We calculated the density, minimum optical phonon frequency and maximum zone-centre phonon frequency without LO shift of 8 crystals that contain selenium with PET-OMAD-S+D3(BJ), using UPET 0.3.1, and collected the results in the table. Unlike the other columns, the mean atomic mass comes from the chemical formula, not from the calculations.

```
crystal	density (g/cm³)	mean atomic mass (u)	min. optical phonon at Γ (cm⁻¹)	max. phonon at Γ, no LO shift (cm⁻¹)
MoTeSe (Pm)	7.97	100.84	102	324.9
SbAsTe2Se (P2_1/m)	6.78	106.17	54	190.6
MgZnSe2 (R3m)	4.39	61.91	46	305.9
Mo4TeSe4S3 (Cm)	6.96	76.96	34	432.4
Mo4TeSe4S3 (Pm)	7.01	76.96	33	427.8
WMoSe2S2 (Pm)	7.89	83.64	33	431.9
MgZnCd2Se4 (Amm2)	5.18	78.80	30	307.8
HgCdSe2 (P3m1)	7.10	117.74	18	191.5
```

Compare the mean atomic mass and minimum optical phonon frequency columns: no clear pattern links them. Among these crystals, HgCdSe2 has the lowest minimum optical phonon frequency (18 cm⁻¹) and MoTeSe the highest (102 cm⁻¹). Averaged over the 4 crystals that contain tellurium, the minimum optical phonon frequency is 56 cm⁻¹. The remaining crystals average 32 cm⁻¹. Whether all of these crystals can be made is beyond what such calculations show, and some are only known on paper.